### Crystals of space group P3m1: calculated density of states near the Fermi level and mean nearest-neighbour distance

We report the density of states near the Fermi level and mean nearest-neighbour distance of 16 crystals of space group P3m1, calculated at the PBEsol level with the unnamed code.

| crystal | DOS within 0.2 eV of the Fermi level (states/eV per atom) | mean nearest-neighbour distance (Å) |
|---|---|---|
| SiGe2Sn3 | 0.03 | 2.6216 |
| Al4PN3 | 0.08 | 1.9483 |
| In4PN3 | 0.09 | 2.2033 |
| B4PN3 | 0.09 | 1.6062 |
| Si2Ge3C | 0.10 | 2.1895 |
| SiGe2Pb3 | 0.14 | 2.7090 |
| MoSi3C4 | 0.17 | 1.9003 |
| HfNbAlN3 | 0.18 | 2.1143 |
| Al6NiCuPt2 | 0.20 | 2.4654 |
| TaSi4C5 | 0.28 | 1.9113 |
| TaSi3C4 | 0.31 | 1.9172 |
| NbMo3CN3 | 0.32 | 2.1691 |
| NbSi3C4 | 0.32 | 1.9155 |
| ZrHfNbN3 | 0.34 | 2.2215 |
| HfTiNbN3 | 0.38 | 2.1652 |
| TaMo3CN3 | 0.58 | 1.9514 |

The density of states near the Fermi level and the mean nearest-neighbour distance do not appear to be related in any systematic way here. Values of the density of states near the Fermi level range from 0.03 states/eV per atom for SiGe2Sn3 to 0.58 states/eV per atom for TaMo3CN3.